# Computed band gap and ionisation energy of films that contain oxygen

We calculated the band gap and ionisation energy of 6 films that contain oxygen with PBE+D3(BJ), using CP2K, and collected the results in the table below. Prior to these calculations, the structures were relaxed with r2SCAN.

```
crystal          crystal structure    film  band gap (eV)  ionisation energy (eV)
Zn2CuAs2O8(001)                P-1  18.8 Å           2.08                     7.6
K2O(110)              antifluorite   6.7 Å           0.99                     2.6
Ca4P2O(100)                 I4/mmm  11.3 Å           0.22                     2.9
SrBiClO2(100)                 Cmcm  11.4 Å           1.50                     5.8
Si2N2O(110)                 Cmc2_1  14.2 Å           3.73                     6.7
Mg2Ge3O8(100)                 C2/m   4.9 Å           3.09                     5.2
```

Among these crystals, the band gap was largest for Si2N2O(110), with 3.73 eV, and smallest for Ca4P2O(100), with 0.22 eV. A higher ionisation energy was, as a rule, accompanied by a larger band gap. The tendency did not hold for Zn2CuAs2O8(001) compared with Si2N2O(110): with a higher ionisation energy (7.6 eV against 6.7 eV), Zn2CuAs2O8(001) had a smaller band gap, 2.08 eV against 3.73 eV.